## Crystals with the rutile structure that contain oxygen, calculated volume per atom, lattice parameter c and band gap

This table contains 8 crystals with the rutile structure that contain oxygen and their volume per atom, lattice parameter c and band gap, each calculated with vdW-DF-cx in SIESTA.

\begin{tabular}{lrrr}
\hline
crystal & volume per atom (Å³) & c (Å) & band gap (eV) \\
\hline
SnO2 & 12.7 & 3.28 & 0.23 \\
PtO2 & 11.0 & 3.23 & 0.00 \\
IrO2 & 10.6 & 3.17 & 0.00 \\
HfO2 & 12.5 & 3.22 & 3.83 \\
NbO2 & 11.8 & 2.90 & 0.00 \\
GeO2 & 9.8 & 2.94 & 0.82 \\
TiO2 & 10.4 & 2.96 & 1.83 \\
WO2 & 11.1 & 2.69 & 0.00 \\
\hline
\end{tabular}

No consistent relation between the lattice parameter c and the band gap is apparent here.